### Computed density and volume per atom for a set of crystals of space group P6_3mc

Calculations with PET-MAD-S 1.6+D3(BJ) in UPET provided the density and volume per atom of 13 crystals of space group P6_3mc, which are presented in the following table. The column for mean atomic mass is derived from the chemical formulae rather than from the calculations.

| crystal | mean atomic mass (u) | density (g/cm³) | volume per atom (Å³) |
|---|---|---|---|
| GaSe | 74.3 | 5.1 | 24.40 |
| GaInSe2 | 85.6 | 5.3 | 26.87 |
| BiSeCl | 107.8 | 6.1 | 29.51 |
| Al2SeS | 41.2 | 2.9 | 23.30 |
| ZnO | 40.7 | 5.8 | 11.67 |
| BiTeI | 154.5 | 6.8 | 37.80 |
| SnC | 65.4 | 6.8 | 15.92 |
| CaAlPO | 28.5 | 2.7 | 17.22 |
| GeC | 42.3 | 6.0 | 11.80 |
| ZnSe | 72.2 | 5.4 | 22.35 |
| CdI2 | 122.1 | 5.7 | 35.55 |
| LaTeCl | 100.7 | 5.0 | 33.35 |
| SiC | 20.0 | 3.2 | 10.25 |

In the majority of cases, the crystals of higher mean atomic mass are also those of larger volume per atom. One departure from the trend concerns SnC and Al2SeS. With 65.4 u against 41.2 u, SnC has the higher mean atomic mass, but its volume per atom (15.92 Å³) is smaller than that of Al2SeS (23.30 Å³). Of all entries, BiTeI has the largest volume per atom and SiC the smallest volume per atom, at 37.80 Å³ and 10.25 Å³ respectively.